**Computed substitution energy and maximum gap near the Fermi level of point defects in crystals that contain selenium**

Using VASP and PBE, the substitution energy and maximum gap near the Fermi level were calculated for 14 point defects in crystals that contain selenium. The results are tabulated below.

```
crystal     crystal structure                                                               defect  substitution energy (eV)  max. gap near the Fermi level (eV)
MgZnCd2Se4                I-4                                           Al-doped, cell of 32 atoms                      1.56                               1.007
Cd2TeSe                  P3m1                                            P-doped, cell of 36 atoms                      1.44                               0.211
Pb5Te4Se                 Fmmm                                           Ga-doped, cell of 30 atoms                      1.05                               0.599
Zn2SeS                  P-4m2                                           Al-doped, cell of 32 atoms                      0.81                               1.380
TlAgSe                   Pnma                                           Sb-doped, cell of 24 atoms                      1.24                               0.348
NbTl3Se4                I-43m                                           Ti-doped, cell of 32 atoms                      0.41                               1.982
Cd6SeS5                  P3m1                                           In-doped, cell of 36 atoms                      0.68                               0.839
Zn3CdSe4                P-43m                                           Mg-doped, cell of 32 atoms                     -1.28                               1.027
Li2ZnSnSe4                I-4                                           Bi-doped, cell of 32 atoms                      2.04                               0.986
Cd4TeSe3                 P3m1  P-doped, +2.4% biaxial strain in the (0001) plane, cell of 32 atoms                      2.10                               0.355
GeSe2                   I-42d                                           Cl-doped, cell of 24 atoms                      0.22                               0.880
Ga2In2SeS3                 Pm                                           Cd-doped, cell of 32 atoms                      1.04                               1.255
Ge2SnTe2Se               P3m1                                            S-doped, cell of 24 atoms                     -0.12                               0.313
Sc4Se3S3                    –                                    Cd-doped, sheet, cell of 20 atoms                      4.23                               1.413
```

Among the crystals listed, Cd-doped Sc4Se3S3 has the highest substitution energy, at 4.23 eV, while Mg-doped Zn3CdSe4 has the lowest, at -1.28 eV. The maximum gaps near the Fermi level and substitution energies listed here do not follow each other in any evident way. Al-doped MgZnCd2Se4 and Mg-doped Zn3CdSe4 have nearly the same maximum gap near the Fermi level (1.007 eV and 1.027 eV) but clearly different substitution energies (1.56 eV and -1.28 eV). The energies listed are those of neutral defects, taking the pure elements as the source and sink of the exchanged atoms.